### Mean nearest-neighbour distance, ionisation energy and band gap of films that contain cadmium

Calculated values of the mean nearest-neighbour distance, ionisation energy and band gap for 14 films that contain cadmium are summarized below. The calculations used PBEsol as implemented in VASP 6.6.1.

<table>
<tr><th>crystal</th><th>crystal structure</th><th>film</th><th>mean nearest-neighbour distance (Å)</th><th>ionisation energy (eV)</th><th>band gap (eV)</th></tr>
<tr><td>CdTe(11-20)</td><td>wurtzite</td><td>9.2 Å</td><td>2.76</td><td>5.4</td><td>1.7</td></tr>
<tr><td>Cd5SeS4(11-20)</td><td>R3m</td><td>4.2 Å</td><td>2.46</td><td>5.9</td><td>2.1</td></tr>
<tr><td>Cd2TeSe(11-20)</td><td>P3m1</td><td>4.4 Å</td><td>2.61</td><td>5.7</td><td>2.2</td></tr>
<tr><td>Zn2Cd2S3O(11-20)</td><td>–</td><td>8 Å, O at the surface</td><td>2.15</td><td>5.9</td><td>1.8</td></tr>
<tr><td>TaVCdO6(010)</td><td>Cm</td><td>5.5 Å</td><td>1.82</td><td>7.3</td><td>2.0</td></tr>
<tr><td>CdHgS2(11-20)</td><td>P3m1</td><td>8.3 Å</td><td>2.48</td><td>5.9</td><td>1.4</td></tr>
<tr><td>Cd2Pb3Se5(010)</td><td>C2/m</td><td>6.0 Å</td><td>2.76</td><td>4.7</td><td>1.0</td></tr>
<tr><td>Cd5TeSe2S2(100)</td><td>Imm2</td><td>4.3 Å</td><td>2.52</td><td>5.8</td><td>2.0</td></tr>
<tr><td>Cd5Te2S3(110)</td><td>–</td><td>10 Å, Te at the surface</td><td>2.54</td><td>4.9</td><td>0.9</td></tr>
<tr><td>Zn4CdSe4S(100)</td><td>Imm2</td><td>6.0 Å</td><td>2.37</td><td>5.7</td><td>1.9</td></tr>
<tr><td>MgZnCdO3(11-20)</td><td>P3m1</td><td>8.3 Å</td><td>1.96</td><td>5.6</td><td>1.2</td></tr>
<tr><td>CdSnSb2(11-20)</td><td>P3m1</td><td>4.6 Å</td><td>2.74</td><td>5.0</td><td>0.9</td></tr>
<tr><td>HgCdTe2(11-20)</td><td>R3m</td><td>6.9 Å</td><td>2.77</td><td>5.1</td><td>1.0</td></tr>
<tr><td>SrCd2SbP(11-20)</td><td>–</td><td>9 Å, P at the surface</td><td>2.75</td><td>3.7</td><td>0.5</td></tr>
</table>

As a rule, though not without exceptions, the crystals with the higher ionisation energies also show the larger band gaps. Compared with Cd2TeSe(11-20), Zn2Cd2S3O(11-20) has a higher ionisation energy (5.9 eV versus 5.7 eV) but a band gap that is smaller (1.8 eV versus 2.2 eV), contrary to the general tendency. Of all entries, Cd2TeSe(11-20) shows the largest band gap and SrCd2SbP(11-20) the smallest, at 2.2 eV and 0.5 eV respectively.